We ran PET-MAD-S 1.6+D3(BJ) calculations in UPET 0.3.1 for 7 point defects in crystals that contain antimony, and the table shows the resulting maximum shift of a host atom and outward shift of the neighbours.

| crystal | crystal structure | defect | max. shift of a host atom (Å) | mean outward shift of neighbours (Å) |
|---|---|---|---|---|
| Sb4Se3S3 | Pm | Sb vacancy (next to 3 S and 3 Se), cell of 39 atoms | 1.9 | −0.4 |
| AlGa3SbAs3 | Pm | Al vacancy, cell of 31 atoms | 0.6 | −0.3 |
| AlGa3Sb2P2 | Cm | Al vacancy, cell of 31 atoms | 0.4 | −0.2 |
| GaSb | zinc blende | Sb vacancy, cell of 31 atoms | 0.4 | −0.4 |
| InSb3S6 | R3m | S-on-Sb antisite (site 2 of 3), cell of 30 atoms | 0.3 | 0.0 |
| GaB2Sb2As | Imm2 | Ga-on-B antisite, cell of 30 atoms | 0.3 | 0.2 |
| BiSb3Te3Se3 | Pm | Se-on-Te antisite (next to 2 Bi and 1 Sb), cell of 40 atoms | 0.1 | 0.0 |

Crystals with a larger outward shift of the neighbours tend to have a smaller maximum shift of a host atom, though not in every case. An example that goes the other way: the outward shift of the neighbours of the Al vacancy in AlGa3SbAs3 (−0.3 Å) is larger than that of the Sb vacancy in GaSb (−0.4 Å), and still the Al vacancy in AlGa3SbAs3 has a larger maximum shift of a host atom, 0.6 Å compared with 0.4 Å.